Exercise: comparing longitudinal speed of sound, transverse speed of sound and Poisson's ratio across crystals of three elements

Using PW91 as implemented in GPAW 26.7.0, the longitudinal speed of sound, transverse speed of sound and Poisson's ratio were calculated for 11 crystals of three elements. The results are shown below. The mean atomic mass in the table is simply derived from the formula of each crystal.

```
crystal                    mean atomic mass (u)  longitudinal speed of sound (km/s)  transverse speed of sound (km/s)  Poisson's ratio
MgZnO2 (P4/mmm)                           30.42                                7.42                               4.2            0.265
ScInN2 (P4/mmm)                           46.95                                7.23                               4.2            0.241
CaSnO3 (cubic perovskite)                 41.36                                7.16                               4.0            0.265
BaSnO3 (cubic perovskite)                 60.81                                6.10                               3.6            0.228
Na4H3F (Pm-3m)                            14.25                                5.74                               3.5            0.198
Na2HF (P4/mmm)                            16.50                                5.70                               3.4            0.213
Na4HF3 (Pm-3m)                            18.75                                5.68                               3.4            0.225
GaAl3As4 (P-43m)                          56.29                                5.52                               3.2            0.250
Al4SbAs3 (P-43m)                          56.81                                5.44                               3.1            0.254
GaAlAs2 (P-4m2)                           61.64                                5.26                               3.1            0.246
Ga3AlAs4 (P-43m)                          66.98                                5.03                               2.9            0.242
```

If we separate the 4 crystals that contain aluminium from the rest, the mean transverse speed of sound is 3.1 km/s for the first group and 3.8 km/s for the second. Crystals with a higher longitudinal speed of sound mostly have a higher transverse speed of sound as well.